Gap between filled and empty levels and outward shift of the neighbours in a set of point defects in crystals that contain antimony

Quantum ESPRESSO 7.5 was used with PBE+D3(BJ) for all entries. The table holds gap between filled and empty levels and outward shift of the neighbours. It covers 7 point defects in crystals that contain antimony.

\begin{tabular}{lrrrr}
\hline
crystal & crystal structure & defect & gap between filled and empty levels (eV) & mean outward shift of neighbours (Å) \\
\hline
BiSbTe2Se & R3m & Sb-on-Se antisite, cell of 35 atoms & 0.000 & -0.01 \\
BiSbTe3 & R-3m & Te vacancy (next to 6 Sb), cell of 29 atoms & 0.018 & -0.12 \\
BiSb3Te6 & R3m & Te vacancy (site 2 of 6), cell of 29 atoms & 0.239 & -0.16 \\
Bi2SbTe3 & P3m1 & Bi vacancy (site 2 of 4), cell of 35 atoms & 0.000 & -0.07 \\
Sb2Se3 & R-3m & Se vacancy (3-fold site), cell of 34 atoms & 0.232 & -0.13 \\
SbOF & Pnma & F vacancy, cell of 23 atoms & 0.689 & -0.37 \\
Bi5SbTe5Se & P3m1 & Bi vacancy (site 1 of 5), cell of 35 atoms & 0.000 & -0.09 \\
\hline
\end{tabular}

The gap between filled and empty levels and the outward shift of the neighbours tend to move in opposite directions. A larger gap between filled and empty levels usually comes with a smaller outward shift of the neighbours.